The minimum direct gaps in the following table were computed in GPAW 26.7.0 with PBE0@PBE, for 15 crystals that contain germanium. I should mention that the geometries were relaxed with r2SCAN before these calculations were done. I added the mean atomic mass for comparison. It comes from the formula, not from the calculations.

| crystal | structure | mean atomic mass (u) | minimum direct gap (eV) |
|---|---|---|---|
| Si3GeO8 | P2/m | 23.74 | 6.82 |
| BeGeAs2 | I-42d | 57.87 | 2.30 |
| Si3GeSeN4O | P1 | 30.79 | 5.74 |
| Cd2GeSn2O8 | C2/m | 50.99 | 2.95 |
| Hf3Ge3N8 | Pm | 61.82 | 3.29 |
| CsNaGe2Br6 | Pm | 78.06 | 4.69 |
| Ge3N4 | I-43d | 39.13 | 4.09 |
| SiGeO4 | Pmma | 27.45 | 6.85 |
| ZrSi3GeSnN8 | R3m | 34.21 | 2.90 |
| Si2GeO6 | C222 | 24.98 | 7.48 |
| GeSn2Te2Se | P3m1 | 107.37 | 1.12 |
| Si2GeSnO8 | P3 | 31.29 | 6.19 |
| Zn2GeSn2O8 | C2/m | 43.75 | 3.87 |
| Li2GeS3 | Cmc2_1 | 30.45 | 4.55 |
| K2GeSnCl6 | Pm | 48.22 | 4.77 |

On the whole, the mean atomic mass tends to be lower where the minimum direct gap is larger. CsNaGe2Br6 and ZrSi3GeSnN8 go against this. The minimum direct gap of CsNaGe2Br6 is larger (4.69 eV against 2.90 eV), but its mean atomic mass is higher than that of ZrSi3GeSnN8 (78.06 u against 34.21 u).